Crystals of space group R-3m: net spin moment per atom, density and formation energy

The unnamed code was used with PBEsol for all entries. The table holds net spin moment per atom, density and formation energy. It covers 9 crystals of space group R-3m.

```
crystal	net moment per atom (μB)	density (g/cm³)	formation energy (eV/atom)
Cs2NaCoF6	0.40	4.6	-2.4387
BaNi4O8	0.15	4.8	-1.1940
Li2FeCoO4	0.12	5.1	-1.5917
Mn2Cd3Te5	0.90	7.1	-0.1299
ErZrC2	0.73	8.6	-0.4261
Mn2GaCo4Sn	1.14	9.2	-0.1629
Co2Ni2Ru	0.79	10.0	0.1274
HfCo3	0.68	11.9	-0.2168
FePt	0.00	15.6	0.0109
```

Among these crystals, FePt has the highest density. Cs2NaCoF6 has the lowest one. A higher formation energy mostly goes with a higher density. The link is not strict. Mn2Cd3Te5 and HfCo3 break this trend. Mn2Cd3Te5 has the higher formation energy of the two, −0.1299 eV/atom against −0.2168 eV/atom. Yet its density is lower: 7.1 g/cm³ against 11.9 g/cm³.